**The volume per atom and Young's modulus of crystals of space group Pmm2**

This section turns to 10 crystals of space group Pmm2, whose volume per atom and Young's modulus were computed with PBE as implemented in the unnamed plane-wave code and are listed in the table that follows.

| crystal | volume per atom (Å³) | Young's modulus (GPa) |
|---|---|---|
| TaNb3N4 | 10.949 | 570 |
| TaNbCN | 11.242 | 458 |
| AlGaPN | 15.517 | 164 |
| SrHf2PbO6 | 14.536 | 157 |
| SrZr2PbO6 | 14.818 | 135 |
| ScIn5N6 | 15.815 | 131 |
| AlGaAsN | 16.547 | 128 |
| SrTi2PbO6 | 13.905 | 97 |
| ZnCd3S4 | 24.426 | 54 |
| La4Sb2BrClF4 | 22.949 | 34 |

As a rough tendency, rather than a strict rule, the volume per atom is smaller for those crystals whose Young's modulus is higher. The comparison between AlGaPN and SrTi2PbO6 does not fit this picture. The Young's modulus of AlGaPN is 164 GPa, higher than the 97 GPa of SrTi2PbO6, but the volume per atom of AlGaPN is larger, at 15.517 Å³ compared with 13.905 Å³. A steady rise in the Young's modulus is found along SrTi2PbO6 97 GPa, SrZr2PbO6 135 GPa, SrHf2PbO6 157 GPa, where one element is exchanged for the next one down its group. Volumes calculated with PBE tend to be slightly larger than measured ones, which makes the resulting densities slightly too low.